### A look at point defects in crystals that contain tungsten through their maximum gap near the Fermi level and outward shift of the neighbours

Here are 10 point defects in crystals that contain tungsten, each with its maximum gap near the Fermi level and outward shift of the neighbours as calculated by GFN1-xTB. The calculations were run in tblite.

```
crystal   crystal structure                                                                      defect  max. gap near the Fermi level (eV)  mean outward shift of neighbours (Å)
W4SeS7                   Cm                                   S vacancy (site 3 of 7), cell of 23 atoms                                0.24                                 -0.06
WMoS4                 P-3m1                                          S-on-Mo antisite, cell of 48 atoms                                0.35                                 -0.04
W3MoS8                P-6m2                            Mo-on-W antisite (site 1 of 2), cell of 48 atoms                                0.93                                  0.02
WMoSe4                P-6m2  Mo-on-W antisite, +3% biaxial strain in the (0001) plane, cell of 24 atoms                                0.94                                  0.03
WMo3Se8               P-6m2                            W-on-Mo antisite (site 1 of 2), cell of 36 atoms                                0.96                                 -0.04
WSeS                   P3m1                            S-on-Se antisite (site 4 of 4), cell of 36 atoms                                1.00                                 -0.03
WMoSe2S2               P3m1                                          Mo-on-W antisite, cell of 24 atoms                                1.16                                  0.03
WMoSeS3                P3m1                                          Mo-on-W antisite, cell of 24 atoms                                1.39                                  0.03
WS2                       –                                          S vacancy, sheet, cell of 35 atoms                                1.43                                 -0.06
W2SeS3                    –                     Se-on-S antisite (site 2 of 3), sheet, cell of 36 atoms                                2.15                                  0.00
```

The outward shift of the neighbours does not appear to follow the maximum gap near the Fermi level in any clear way for this set of crystals. Of the crystals in the table, 6 contain molybdenum. Their mean outward shift of the neighbours is 0.00 Å, against -0.04 Å for the others.